# Point defects in crystals that contain selenium compared by maximum gap near the Fermi level and distance to the site's neighbours

Below are 15 point defects in crystals that contain selenium with their maximum gap near the Fermi level and distance to the site's neighbours, all computed with r2SCAN using the unnamed plane-wave code.

```
crystal      crystal structure                             defect  max. gap near the Fermi level (eV)  mean distance to neighbours (Å)
Bi2SeO2                 I4/mmm                           12.5% Te                                0.61                             3.59
Mg6Se5S                   C2/m          P-doped, cell of 48 atoms                                2.31                             2.64
KNaSe             half-Heusler         Sb-doped, cell of 24 atoms                                1.42                             3.32
WMoSe2S2                     –  As-doped, sheet, cell of 36 atoms                                1.55                             2.55
Tl3AsSe3                   R3m         Ge-doped, cell of 28 atoms                                0.88                             2.56
PbSe                 rock salt         Mg-doped, cell of 32 atoms                                0.65                             2.89
GaCuSe2                  I-42d                             10% Tl                                0.34                             2.67
ZnSe                  wurtzite         Pb-doped, cell of 36 atoms                                1.26                             2.86
Sc4Se2SO3                   C2         As-doped, cell of 40 atoms                                0.62                             2.66
BaLiAgGeSe4                I-4         Ga-doped, cell of 32 atoms                                1.22                             2.40
InHgPSe                    R3m                             25% Ga                                0.23                             2.44
Cd6Se5S                     R3                           4.17% Ag                                1.04                             2.61
ZnCd4Te4Se               I-4m2         Ga-doped, cell of 50 atoms                                0.95                             2.74
CdAg2SnSeS3                 Cm                           8.33% Cl                                0.32                             2.78
Cd3Hg2SeS4               I-4m2         Sb-doped, cell of 30 atoms                                0.71                             2.64
```

No pattern connecting maximum gap near the Fermi level and distance to the site's neighbours emerges from this table. Bi2SeO2 with 12.5% Te has the largest distance to the site's neighbours in the table (3.59 Å), and Ga-doped BaLiAgGeSe4 has the smallest distance to the site's neighbours (2.40 Å).